This update covers 12 films with (001) faces that contain oxygen, with the band gap, surface energy and mean nearest-neighbour distance of each calculated with r2SCAN in the unnamed plane-wave code.

| crystal | crystal structure | film | band gap (eV) | surface energy (J/m²) | mean nearest-neighbour distance (Å) |
|---|---|---|---|---|---|
| ThGeO4(001) | I4_1/a | 5.7 Å | 4.418 | 1.076 | 1.8585 |
| SrHfO3(001) | Pnma | 11.5 Å | 4.264 | 1.429 | 2.1098 |
| LaYO3(001) | C2/m | 17.2 Å | 4.033 | 0.842 | 2.2812 |
| Na2Be2O3(001) | P2_1/c | 7.4 Å | 3.587 | 0.904 | 1.7700 |
| NaIO4(001) | I4_1/a | 5.7 Å | 3.138 | 0.247 | 1.8811 |
| NbGaO4(001) | P2/c | 7.4 Å | 3.075 | 1.483 | 1.8883 |
| GeO2(001) | P4_12_12 | 7.2 Å | 2.846 | 1.680 | 1.7051 |
| ZrTiO4(001) | P2/c | 10.2 Å | 2.740 | 1.168 | 1.9300 |
| KAgSiO3(001) | C2/c | 7.5 Å | 2.730 | 0.255 | 1.8762 |
| Mg3Zn2O5(001) | Immm | 15.1 Å | 1.815 | 1.849 | 2.0681 |
| Nb2Cu3O8(001) | P-1 | 11.5 Å | 0.829 | 1.014 | 1.8810 |
| IrO2(001) | Pa-3 | 9.7 Å | 0.000 | 2.127 | 1.9499 |

The mean nearest-neighbour distance is largest for LaYO3(001) and smallest for GeO2(001), with values of 2.2812 Å and 1.7051 Å. Knowing the mean nearest-neighbour distance of a crystal in this table tells us little about its surface energy.